Using VASP 6.6.1 with PBE, we calculated the maximum atomic spin moment and maximum gap near the Fermi level of 15 point defects in crystals that contain zirconium. Here are the numbers.

```
crystal        crystal structure                                      defect  max. spin moment of an atom (μB)  max. gap near the Fermi level (eV)
BaZrO3          cubic perovskite                                    8.33% As                               0.3                                2.10
ZrZnF6                     Fm-3m            F interstitial, cell of 33 atoms                               0.4                                5.64
Zr2BrN2Cl                      –            V-doped, sheet, cell of 24 atoms                               0.8                                1.23
Zr3Hf3N4O6                    Cm                  Si-doped, cell of 32 atoms                               0.1                                0.81
Zr3HfO8                    P-4m2                Hf vacancy, cell of 47 atoms                               0.6                                3.38
ZrHfGe2O8                    I-4                  Al-doped, cell of 24 atoms                               0.1                                3.87
ZrNiF6                     Fm-3m                  In-doped, cell of 32 atoms                               1.5                                1.22
ZrHfTi2O8                   Pmm2                  In-doped, cell of 24 atoms                               0.4                                1.83
ZrHf2Si4SnO16               Immm  Si vacancy (site 2 of 2), cell of 23 atoms                               0.8                                2.55
Sr5ZrTi4O15                 R-3m  Ti vacancy (site 2 of 2), cell of 24 atoms                               0.5                                2.29
Sr2ZrSnO6                   I4/m         Sr-on-Zr antisite, cell of 40 atoms                               0.2                                3.96
ZrTiPb2O6                   Pmm2                   P-doped, cell of 30 atoms                               0.3                                1.13
ZrHfO4                     I-4m2                  Bi-doped, cell of 30 atoms                               0.2                                2.53
ZrO2                        C2/m                                     8.33% Y                               0.4                                4.00
Zr2HfTiO8                     Pm           Li interstitial, cell of 25 atoms                               0.7                                3.26
```

On average, the maximum atomic spin moment is 0.4 μB for the 12 crystals that contain oxygen and 0.9 μB for all others. We see no clear link between the maximum atomic spin moment and the maximum gap near the Fermi level for these crystals.